Calculations with PET-OMAD-S in UPET provide the Poisson's ratio and maximum zone-centre phonon frequency without LO shift of the 14 crystals of two elements gathered in the table below.

```
crystal               Poisson's ratio  max. phonon at Γ, no LO shift (cm⁻¹)
Rb2Se (antifluorite)             0.35                                   100
PtSn2 (fluorite)                 0.43                                   142
HfAg (P4/nmm)                    0.31                                   165
Zn3In2 (R-3m)                    0.38                                   203
Cu2Pt (Immm)                     0.38                                   213
W3Mo5 (C2)                       0.33                                   251
Al3Ag (Cu3Au type)               0.34                                   274
NbAs (WC type)                   0.26                                   275
SiSn (wurtzite)                  0.28                                   337
BeSe (zinc blende)               0.22                                   507
GaN (wurtzite)                   0.26                                   674
Ti6C5 (C2/m)                     0.19                                   726
SiO2 (P3_121)                    0.07                                  1125
AlH3 (R-3c)                      0.22                                  1934
```

Comparing the Poisson's ratio with the maximum zone-centre phonon frequency without LO shift, one finds that a higher Poisson's ratio goes with a lower maximum zone-centre phonon frequency without LO shift in most of the table. The tendency does not hold everywhere. Compared with HfAg, Cu2Pt has the higher Poisson's ratio (0.38 against 0.31) but a maximum zone-centre phonon frequency without LO shift that is higher, 213 cm⁻¹ against 165 cm⁻¹. Of the crystals listed, PtSn2 has the highest Poisson's ratio, 0.43, and SiO2 the lowest, at 0.07.